### Table: density of states near the Fermi level, volume per atom and Drude plasma energy of crystals that contain molybdenum

Entries: 7 crystals that contain molybdenum. Columns: density of states near the Fermi level, volume per atom and Drude plasma energy, as calculated with PBEsol in the unnamed plane-wave code. Unlike the other columns, the mean atomic mass needs no calculation: the formula fixes it.

| crystal | structure | DOS within 0.2 eV of the Fermi level (states/eV per atom) | volume per atom (Å³) | mean atomic mass (u) | Drude plasma energy (eV) |
|---|---|---|---|---|---|
| NbWMo | I4mm | 0.424 | 16.094 | 124 | 7.25 |
| Ta2WMo3 | P4/mmm | 0.473 | 16.059 | 139 | 7.25 |
| GaMo2C | R3m | 0.520 | 12.923 | 68 | 5.10 |
| TiMoN | P3m1 | 0.399 | 11.948 | 53 | 4.90 |
| TiMoGe4 | P4/mmm | 0.378 | 15.188 | 72 | 4.33 |
| WMoC2 | Imm2 | 0.181 | 10.222 | 76 | 3.79 |
| MoGe | WC type | 0.377 | 15.524 | 84 | 3.48 |

Mean Drude plasma energy: 6.10 eV for the 3 crystals that contain tungsten, 4.45 eV for the rest. As a rule, though not without exceptions, a crystal with a higher density of states near the Fermi level also has a higher Drude plasma energy. Not every pair follows this. For GaMo2C the density of states near the Fermi level is 0.520 states/eV per atom, for NbWMo it is 0.424 states/eV per atom, yet the Drude plasma energy of GaMo2C, at 5.10 eV, is lower than the 7.25 eV of NbWMo.